We report the lattice parameter c and volume per atom of 6 crystals of space group Immm that contain sulfur. All values were computed with AM05 in SIESTA.

\begin{tabular}{lrr}
\hline
crystal & c (Å) & volume per atom (Å³) \\
\hline
MgCd2S3 & 11.370 & 19.25 \\
MgSn2S3 & 12.020 & 22.46 \\
MgPb2S3 & 12.263 & 23.68 \\
MgPb2Se2S & 12.567 & 25.79 \\
GePb2Se2S & 12.655 & 26.22 \\
SnPb2Se2S & 12.851 & 27.73 \\
\hline
\end{tabular}

The lattice parameter c reaches its maximum of 12.851 Å for SnPb2Se2S. Its minimum, 11.370 Å, belongs to MgCd2S3. The volume per atom and the lattice parameter c order these crystals identically. The mean lattice parameter c is 12.691 Å over the 3 crystals that contain selenium. It is 11.884 Å over the remaining crystals.